## Table of band gap, electron affinity and ionisation energy for films with (100) faces

Calculations with WC in GPAW 26.7.0 gave band gap, electron affinity and ionisation energy for 14 films with (100) faces. The table collects the results. The crystal structures had been relaxed beforehand with PBEsol.

| crystal | crystal structure | film | band gap (eV) | electron affinity (eV) | ionisation energy (eV) |
|---|---|---|---|---|---|
| GaPO4(100) | I-4 | 7.4 Å | 3.23 | 5.361 | 8.59 |
| SiO2(100) | rutile | 10.5 Å | 4.62 | 3.842 | 8.47 |
| Ga2O3(100) | C2/m | 6.0 Å | 2.18 | 5.093 | 7.27 |
| HfGeO4(100) | I-4m2 | 7.7 Å | 2.75 | 3.935 | 6.68 |
| SiGeN2O(100) | P2_1 | 9.6 Å | 2.96 | 3.718 | 6.67 |
| Li2GeO3(100) | Cmc2_1 | 14.4 Å | 3.69 | 2.352 | 6.05 |
| Al2GaP3(100) | Imm2 | 3.9 Å | 2.10 | 3.808 | 5.91 |
| GaInS2(100) | Pmn2_1 | 9.4 Å | 1.28 | 4.383 | 5.66 |
| PbCl2(100) | Pnma | 15.1 Å | 2.80 | 2.666 | 5.47 |
| Bi2Se3(100) | Pnma | 11.7 Å | 0.92 | 4.357 | 5.28 |
| Ga3As2P(100) | Pmn2_1 | 7.9 Å | 1.01 | 4.098 | 5.11 |
| AlIn2Sb3(100) | I-4m2 | 4.5 Å | 1.11 | 3.626 | 4.74 |
| SiSn(100) | Ama2 | 6.3 Å, H-capped | 1.36 | 3.313 | 4.68 |
| Si2Sn(100) | I4_1/amd | 6.1 Å, H-capped | 0.82 | 3.670 | 4.49 |

At 4.62 eV, SiO2(100) has the largest band gap in the table. At the other end stands Si2Sn(100), with 0.82 eV. The table shows a tendency. As the ionisation energy grows, the band gap mostly grows as well.

One exception is Ga2O3(100). Its ionisation energy of 7.27 eV exceeds the 6.05 eV of Li2GeO3(100). Its band gap, 2.18 eV, is nevertheless smaller than the 3.69 eV of Li2GeO3(100). In the table, 6 crystals contain oxygen. Their mean band gap is 3.24 eV, against 1.43 eV for the rest.